The lattice parameter a and Fermi velocity in this table were calculated for 10 crystals of space group P-3m1 that contain nitrogen with PBEsol. The calculations were run in VASP 6.6.1. The column for mean atomic mass needs no calculation, since it follows from the chemical formula.

```
crystal  a (Å)  mean Fermi velocity (×10⁵ m/s)  mean atomic mass (u)
WMoN2    2.830                           7.391                 76.95
VWN2     2.787                           5.017                 65.70
TiWN2    2.829                           4.074                 64.93
HfCrN2   3.008                           3.473                 64.62
RuMoN2   2.859                           3.866                 56.26
VMoN2    2.781                           5.005                 43.73
ZrVN2    2.940                           3.108                 42.55
TiNbN2   2.910                           3.030                 42.20
Fe2N     2.779                           2.523                 41.90
ZrTiN2   3.050                           3.668                 41.78
```

Crystals with a higher mean atomic mass mostly also have a higher Fermi velocity. For HfCrN2 (mean atomic mass 64.62 u, Fermi velocity 3.473 ×10⁵ m/s) and VMoN2 (mean atomic mass 43.73 u, Fermi velocity 5.005 ×10⁵ m/s), the tendency fails: the higher mean atomic mass belongs to HfCrN2, yet its Fermi velocity is lower. ZrVN2 and ZrTiN2 form a further exception. The mean atomic mass of ZrVN2 is higher (42.55 u versus 41.78 u), while its Fermi velocity (3.108 ×10⁵ m/s) is lower than that of ZrTiN2 (3.668 ×10⁵ m/s). At 7.391 ×10⁵ m/s, the Fermi velocity of WMoN2 is the highest listed here. The lowest value, 2.523 ×10⁵ m/s, is that of Fe2N.